I calculated the volume per atom, density, effective electron mass and band gap of 6 crystals of space group R-3 with rSCAN, using VASP 6.6.1, and the values are collected in the table below.

```
crystal,volume per atom (Å³),density (g/cm³),electron mass (mₑ),band gap (eV)
Na2MgC2O6,10.2,2.8,1.216,5.2
Li2MgC2O6,9.0,2.7,1.821,5.2
Ba2LaSbO6,16.1,6.5,0.665,4.9
CaSnO3,13.4,5.1,0.385,3.7
MgAg2C2O6,10.9,5.0,0.590,1.9
LiBiO3,12.4,7.1,0.382,1.6
```

Where the effective electron mass is larger, the band gap is mostly larger as well. MgAg2C2O6 and CaSnO3 don't fit the trend. Although MgAg2C2O6 has the larger effective electron mass (0.590 mₑ versus 0.385 mₑ), its band gap is smaller: 1.9 eV against 3.7 eV. The band gap of CaSnO3 is 3.7 eV and that of LiBiO3 is 1.6 eV, even though their effective electron masses are nearly equal (0.385 mₑ and 0.382 mₑ).